### Table of lattice parameter a and density for crystals of space group Pm-3m that contain silicon

This table collects calculated lattice parameter a and density for 10 crystals of space group Pm-3m that contain silicon. The method throughout is SevenNet-0, and the program is SevenNet 0.13.0. The mean atomic mass listed here follows from the formula alone and is not an output of the calculations.

```
crystal    a (Å)  mean atomic mass (u)  density (g/cm³)
Ba3SiS    5.8821                  94.4              3.9
Pd3PtSi8  5.8318                  61.6              6.2
Pd3RuSi8  5.7688                  53.8              5.6
Fe13Si3   5.6433                  50.6              7.5
CoPd3Si8  5.7144                  50.2              5.4
NiPd3Si8  5.7529                  50.2              5.3
TiPd3Si8  5.8594                  49.3              4.9
NiRu3Si8  5.6214                  48.9              5.5
Co3NiSi8  5.3768                  38.3              4.9
CoNi3Si8  5.4171                  38.3              4.8
```

Broadly, the mean atomic mass follows the lattice parameter a: a larger lattice parameter a mostly goes with a higher mean atomic mass. Compare TiPd3Si8 with Fe13Si3: the lattice parameter a of TiPd3Si8 is larger (5.8594 Å against 5.6433 Å), while its mean atomic mass is lower (49.3 u against 50.6 u). This runs against the tendency.